For 8 crystals of space group P6_3/mmc, the density and volume per atom were calculated with r2SCAN using the unnamed plane-wave code, and the results are collected in the following table. Derived from the formula alone, the mean atomic mass is not a calculated result.

```
crystal  density (g/cm³)  volume per atom (Å³)  mean atomic mass (u)
K                  0.850                 76.41                    39
BiTe               6.748                 41.41                   168
WS2                7.190                 19.09                    83
Zn                 7.523                 14.43                    65
WSe2               8.686                 21.78                   114
WTe2               8.940                 27.18                   146
SrTaN2             9.369                 13.14                    74
Ir3Mo             19.403                 14.39                   168
```

On the whole, a higher density goes with a smaller volume per atom in this table. For WTe2 and WS2 the tendency does not hold. With 8.940 g/cm³, the density of WTe2 is higher than the 7.190 g/cm³ of WS2, yet its volume per atom, 27.18 Å³, is larger than 19.09 Å³.

Although WTe2 has the larger volume per atom, it is the denser of the two. The reason is that its atoms are heavier on average, with a mean atomic mass of 146 u against 83 u for WS2, and density is mean atomic mass divided by volume per atom. K has the largest volume per atom in the table, 76.41 Å³, and SrTaN2 the smallest volume per atom, 13.14 Å³. Each step of the series WS2 19.09 Å³, WSe2 21.78 Å³, WTe2 27.18 Å³, in which one element is exchanged for the next heavier member of its group, brings a rise in volume per atom.